## Films with (010) faces that contain arsenic: surface energy and band gap

The table below lists the surface energy and band gap of 10 films with (010) faces that contain arsenic, all calculated with PBEsol in VASP 6.6.1.

```
crystal          crystal structure    film  surface energy (J/m²)  band gap (eV)
Al2B2SbAs3(010)                 Cm   5.6 Å                    0.8            0.0
B3SbAs2(010)                  Imm2  10.5 Å                    1.7            0.0
CoAs(010)                     Pnma   5.1 Å                    1.6            0.0
NiAs2(010)                    Pnnm   5.8 Å                    1.2            0.0
Ga5InAs6(010)                   Cm   6.1 Å                    0.7            0.2
Al3AsPN(010)                  Imm2   7.4 Å                    0.8            0.7
AlIn2SbAs2(010)               Imm2   8.7 Å                    0.6            0.7
Al2GaAs3(010)                 Imm2  18.1 Å                    0.8            0.9
Ga5Sb4As(010)                   Cm   4.3 Å                    0.5            1.0
AlIn2As2P(010)                Imm2  12.5 Å                    0.6            1.0
```

The band gap and the surface energy tend to move in opposite directions: most crystals with a larger band gap have a lower surface energy. Not every pair follows this rule. With 0.9 eV against 0.2 eV, Al2GaAs3(010) has a larger band gap than Ga5InAs6(010), but its surface energy is higher: 0.8 J/m² compared with 0.7 J/m².

Grouping the table shows a difference in surface energy: a mean of 0.6 J/m² for the 3 crystals that contain indium, and 1.1 J/m² for the rest. In this set, B3SbAs2(010) stands at the top in surface energy, with 1.7 J/m², and Ga5Sb4As(010) at the bottom, with 0.5 J/m².